Defect formation energy, outward shift of the neighbours and maximum shift of a host atom for a set of point defects in crystals that contain tin

The table lists the defect formation energy, outward shift of the neighbours and maximum shift of a host atom of 7 point defects in crystals that contain tin, calculated with PET-OMat-S in UPET.

| crystal | crystal structure | defect | defect formation energy (eV) | mean outward shift of neighbours (Å) | max. shift of a host atom (Å) |
|---|---|---|---|---|---|
| Re3SnTe4S4 | R3m | S vacancy (next to 2 Re), cell of 23 atoms | 2.4 | 0.079 | 1.10 |
| Si3Ge3SnC | R3m | Ge vacancy (site 3 of 3), cell of 31 atoms | 3.0 | -0.151 | 0.45 |
| Sn2SeS3 | Imm2 | Se vacancy, cell of 23 atoms | 1.2 | 0.106 | 0.44 |
| Ag2AuSn | P4/mmm | Au vacancy, cell of 31 atoms | 0.4 | -0.026 | 0.07 |
| AuSn | NiAs type | Sn-on-Au antisite, cell of 32 atoms | 0.6 | 0.112 | 0.15 |
| PdSnS | Pca2_1 | Sn-on-Pd antisite, cell of 24 atoms | 1.3 | 0.152 | 0.26 |
| Pd3Sn | Cu3Au type | Pd vacancy, cell of 31 atoms | 0.6 | -0.035 | 0.04 |

The maximum shift of a host atom ranges from 0.04 Å for the Pd vacancy in Pd3Sn to 1.10 Å for the S vacancy in Re3SnTe4S4. A larger maximum shift of a host atom is, for most entries, accompanied by a higher defect formation energy. Compared with the Ge vacancy in Si3Ge3SnC, the S vacancy in Re3SnTe4S4 combines a larger maximum shift of a host atom (1.10 Å versus 0.45 Å) with a lower defect formation energy (2.4 eV versus 3.0 eV), contrary to the tendency stated above. Here the defects are neutral, and the energies are for atoms exchanged with the pure elements.